The table lists the volume per atom and electron mean free path at 300 K of 8 crystals that contain titanium, calculated with PBEsol in the unnamed code.

| crystal | volume per atom (Å³) | electron mean free path at 300 K (nm) |
|---|---|---|
| TiTaMo4 (Cmmm) | 15.656 | 15 |
| TiMo2 (CdI2 type) | 15.327 | 5 |
| TiPt3 (Cu3Au type) | 14.824 | 44 |
| Ti2Al2NiCu2Pt (P-4m2) | 13.440 | 4 |
| BaSrTiNbO6 (F-43m) | 12.707 | 15 |
| Hf2TiC3 (I4/mmm) | 11.523 | 18 |
| Hf2TiC3 (P-3m1) | 11.465 | 20 |
| Zr3TiN4 (Pm-3m) | 11.276 | 4 |

No crystal in the table exceeds the volume per atom of TiTaMo4, which is 15.656 Å³, and none falls below that of Zr3TiN4, which is 11.276 Å³. The table shows no clear relation between volume per atom and electron mean free path at 300 K.